### Computed mean nearest-neighbour distance, work function and maximum atomic spin moment for films with (100) faces

Listed are 9 films with (100) faces with their mean nearest-neighbour distance, work function and maximum atomic spin moment, each calculated with PBE in VASP 6.6.1.

```
crystal,crystal structure,film,mean nearest-neighbour distance (Å),work function (eV),max. spin moment of an atom (μB)
VO2(100),rutile,9.2 Å,1.84,5.78,1.4
Ni5Pt(100),Cmmm,3.6 Å,2.42,5.14,0.8
Ni2Rh3(100),C2/m,11.3 Å,2.55,4.81,0.5
LiFe2AgAs2(100),–,"8 Å, Ag at the surface",2.44,4.66,2.2
TaVO4(100),Cmmm,6.6 Å,1.89,4.49,1.6
TaMnSi4(100),C2/m,3.9 Å,2.48,4.44,1.5
Fe2SiGe(100),P2_1,9.1 Å,2.36,4.40,2.0
MgMn2Ir(100),Ama2,6.7 Å,2.67,4.17,3.8
Fe4Ni(100),C2/m,11.6 Å,2.42,4.11,2.8
```

A larger maximum atomic spin moment mostly goes with a smaller work function. A counterexample is VO2(100), whose maximum atomic spin moment of 1.4 μB is larger than the 0.5 μB of Ni2Rh3(100), while its work function, 5.78 eV, is larger than the 4.81 eV found for Ni2Rh3(100).